Computed band gap, reflectance at 589 nm and extinction coefficient at 589 nm of selected crystals of four elements

We calculated the band gap, reflectance at 589 nm and extinction coefficient at 589 nm of 7 crystals of four elements with SCAN, using VASP. The results are collected in the table. The crystal structures had been relaxed with r2SCAN before these calculations.

\begin{tabular}{lrrrr}
\hline
crystal & structure & band gap (eV) & reflectance at 589 nm (\%) & extinction coefficient at 589 nm \\
\hline
CdHgSn2Se2 & Pccm & 0.000 & 54.1 & 3.16 \\
CdHgSn2Se2 & Pmma & 0.000 & 53.7 & 3.09 \\
Cu2HgGeS4 & I-42m & 0.228 & 28.6 & 0.91 \\
GaCd2AgO4 & I-42m & 0.000 & 13.6 & 0.44 \\
GaCd2AgO4 & Ama2 & 0.000 & 12.1 & 0.39 \\
Sr2SiGeO6 & Pmma & 1.579 & 11.9 & 0.00 \\
Sr2SiGeO6 & P4/mmm & 1.764 & 11.6 & 0.00 \\
\hline
\end{tabular}

If we separate the 4 crystals that contain oxygen from the rest, their mean extinction coefficient at 589 nm is 0.21, against 2.39 for the rest. On the whole, a higher extinction coefficient at 589 nm goes together with a higher reflectance at 589 nm in this table.